# Point defects in crystals that contain selenium: calculated maximum shift of a host atom and gap between filled and empty levels

The table below lists the maximum shift of a host atom and gap between filled and empty levels of 8 point defects in crystals that contain selenium. All values were calculated with r2SCAN in GPAW.

| crystal | crystal structure | defect | max. shift of a host atom (Å) | gap between filled and empty levels (eV) |
|---|---|---|---|---|
| PbSe | rock salt | F interstitial, cell of 33 atoms | 0.28 | 0.000 |
| Cs2Se | Pnma | Cs vacancy (4-fold site), cell of 23 atoms | 0.43 | 0.000 |
| WTeSe | – | W-on-Se antisite, sheet, cell of 36 atoms | 0.12 | 0.000 |
| GeSnSeS | R3m | Sn interstitial, cell of 29 atoms | 1.43 | 0.052 |
| Ge4SnTe3Se2 | Cm | Te vacancy (site 1 of 3), cell of 29 atoms | 1.14 | 0.340 |
| GeAsSe | – | Ge vacancy (site 1 of 2), sheet, cell of 23 atoms | 0.92 | 0.872 |
| MgSe | rock salt | Se vacancy, cell of 31 atoms | 0.15 | 1.117 |
| Mg2BeSeS2 | P3m1 | Mg-on-Be antisite, cell of 24 atoms | 0.24 | 3.110 |

No clear relation between the gap between filled and empty levels and the maximum shift of a host atom was evident in this table.